**Band gap and effective electron mass of crystals of space group C2: calculated values**

The following table holds the band gap and effective electron mass of 12 crystals of space group C2. The values come from calculations in GPAW with PBEsol.

| crystal | band gap (eV) | electron mass (mₑ) |
|---|---|---|
| Lu2NbVO8 | 2.593 | 2.65 |
| Y4TaNb2SbO16 | 3.274 | 2.64 |
| Lu3Y3Ta2O14 | 3.368 | 1.19 |
| GeSn3F8 | 3.174 | 0.71 |
| MnZnAl4Te8 | 0.425 | 0.51 |
| Si5SnC6 | 1.302 | 0.29 |
| GeSnSe2S2 | 1.528 | 0.24 |
| MgZn5O6 | 1.004 | 0.18 |
| MgZn4CdS6 | 1.976 | 0.18 |
| Al3GaAg4Te4Se4 | 0.731 | 0.09 |
| GaAg2BTe2Se2 | 0.763 | 0.09 |
| AlGaCu2Te2Se2 | 0.420 | 0.07 |

Across the table, the effective electron mass mostly increases with the band gap. The tendency does not hold for MgZn4CdS6 compared with MnZnAl4Te8. Although the band gap of MgZn4CdS6 is larger, at 1.976 eV against 0.425 eV, its effective electron mass of 0.18 mₑ is smaller than the 0.51 mₑ of MnZnAl4Te8. Of all entries, Lu3Y3Ta2O14 has the largest band gap (3.368 eV) and AlGaCu2Te2Se2 the smallest band gap (0.420 eV).